### Computed change in volume per atom and substitution energy across nitrogen-doped crystals

The table lists change in volume per atom and substitution energy for 7 nitrogen-doped crystals. All values were calculated with PBEsol in the unnamed plane-wave code.

| crystal | crystal structure | defect | change in volume (%) | substitution energy (eV) |
|---|---|---|---|---|
| Si3Ge3SnC | Pmm2 | N-doped, cell of 32 atoms | 0.749 | −1.73 |
| CaCuO2 | P4/mmm | N-doped, cell of 32 atoms | 0.357 | 4.36 |
| Ba2CuO3 | Immm | N-doped, cell of 30 atoms | 0.354 | 4.15 |
| Ba2NbGaO6 | P4/mmm | N-doped, cell of 40 atoms | 0.323 | 5.16 |
| Na2BiSbO4 | C2 | N-doped, cell of 32 atoms | −0.141 | 4.44 |
| Mg2ZnCdO4 | P3m1 | N-doped, cell of 32 atoms | −0.352 | 4.30 |
| Zr2Al4C5 | R-3m | N-doped, cell of 33 atoms | −0.855 | −3.45 |

N-doped Si3Ge3SnC has the largest change in volume per atom in the table, at 0.749 %. N-doped Zr2Al4C5 has the smallest change in volume per atom, at −0.855 %. No clear link between substitution energy and change in volume per atom appears here. N-doped CaCuO2 and N-doped Mg2ZnCdO4 have nearly the same substitution energy, 4.36 eV and 4.30 eV. Their change in volume per atom differs clearly: 0.357 % against −0.352 %. Two points about the defects. They are neutral, and their energies assume atoms are exchanged with the pure elements.